## Computed Young's modulus and Poisson's ratio in a set of crystals that contain phosphorus

Listed here are 8 crystals that contain phosphorus together with their Young's modulus and Poisson's ratio. The values were computed with PET-OMat-S in UPET 0.3.1.

| crystal | structure | Young's modulus (GPa) | Poisson's ratio |
|---|---|---|---|
| AlGaInP3 | Pmm2 | 103 | 0.261 |
| Al2In4P3N3 | P3m1 | 81 | 0.343 |
| CuPdP | P-62m | 43 | 0.450 |
| Al3Ga2InP6 | P3m1 | 109 | 0.257 |
| Ag2As2PBr | Pmn2_1 | 23 | 0.397 |
| CsBe4P3 | P4/mmm | 92 | 0.203 |
| TaNb2P3 | P2/m | 175 | 0.322 |
| B4PN3 | Cm | 549 | 0.166 |

- Of all entries, CuPdP has the highest Poisson's ratio (0.450) and B4PN3 the lowest (0.166).
- A higher Poisson's ratio mostly goes together with a lower Young's modulus in this table.
- Against the tendency, TaNb2P3 shows a higher Poisson's ratio than CsBe4P3 (0.322 against 0.203) together with a higher Young's modulus (175 GPa against 92 GPa).